The following table gives calculated net spin moments per atom for 6 crystals of space group P4/mmm. The calculations used MS2 as implemented in VASP. All structures had been relaxed with PBEsol prior to the calculations reported here. The mean atomic mass is given by the composition alone and requires no calculation of the crystal.

<table>
<tr><th>crystal</th><th>mean atomic mass (u)</th><th>net moment per atom (μB)</th></tr>
<tr><td>MnFePt6</td><td>160.2</td><td>1.12</td></tr>
<tr><td>Fe7Pd6Pt</td><td>87.5</td><td>1.68</td></tr>
<tr><td>MnNi6Pd5</td><td>78.3</td><td>0.88</td></tr>
<tr><td>Ba2NbVO6</td><td>51.5</td><td>0.18</td></tr>
<tr><td>La2ScFeO6</td><td>47.5</td><td>0.10</td></tr>
<tr><td>Sr4Fe3WO12</td><td>44.7</td><td>0.20</td></tr>
</table>

Among the crystals listed, Fe7Pd6Pt has the largest net spin moment per atom, at 1.68 μB, and La2ScFeO6 the smallest net spin moment per atom, at 0.10 μB. On the whole, the net spin moment per atom increases with the mean atomic mass, though the trend admits exceptions. One departure from the trend concerns MnFePt6 and Fe7Pd6Pt. The mean atomic mass is 160.2 u for MnFePt6 and 87.5 u for Fe7Pd6Pt, while the net spin moment per atom is 1.12 μB and 1.68 μB respectively, so the net spin moment per atom of MnFePt6 is smaller. Of the entries, 3 contain oxygen. Their net spin moment per atom averages 0.16 μB, against 1.23 μB for the others.